### Computed minimum direct gap and electron affinity of selected films that contain arsenic

Using CP2K 2026.2 at the LDA level, we calculated the minimum direct gap and electron affinity of 9 films that contain arsenic. The values are listed below.

| crystal | crystal structure | film | minimum direct gap (eV) | electron affinity (eV) |
|---|---|---|---|---|
| NaYAsBr(11-20) | R3m | 4.1 Å | 1.383 | 3.1 |
| Hg2AsI(11-20) | R3m | 4.5 Å | 2.141 | 3.6 |
| Al3AsP2(100) | Pmn2_1 | 3.9 Å | 2.322 | 3.9 |
| Zn7Al7As2P5S7(11-20) | – | 13 Å, As at the surface | 1.971 | 4.1 |
| Ga3As2P(010) | Imm2 | 17.8 Å | 1.094 | 4.2 |
| Ga2In3As2P3(010) | Imm2 | 8.1 Å | 1.029 | 4.2 |
| Al2InSbAs2(100) | Imm2 | 10.5 Å | 0.943 | 4.5 |
| In3As2P(100) | C2 | 18.9 Å | 0.497 | 4.5 |
| Ga2AsP(11-20) | P3m1 | 5.9 Å | 1.304 | 4.7 |

The largest minimum direct gap here is that of Al3AsP2(100), 2.322 eV, and the smallest is found for In3As2P(100), 0.497 eV. As the minimum direct gap becomes larger, the electron affinity mostly becomes smaller, with some exceptions. Compare Al3AsP2(100) with NaYAsBr(11-20): Al3AsP2(100) has the larger minimum direct gap (2.322 eV against 1.383 eV) but the larger electron affinity (3.9 eV against 3.1 eV).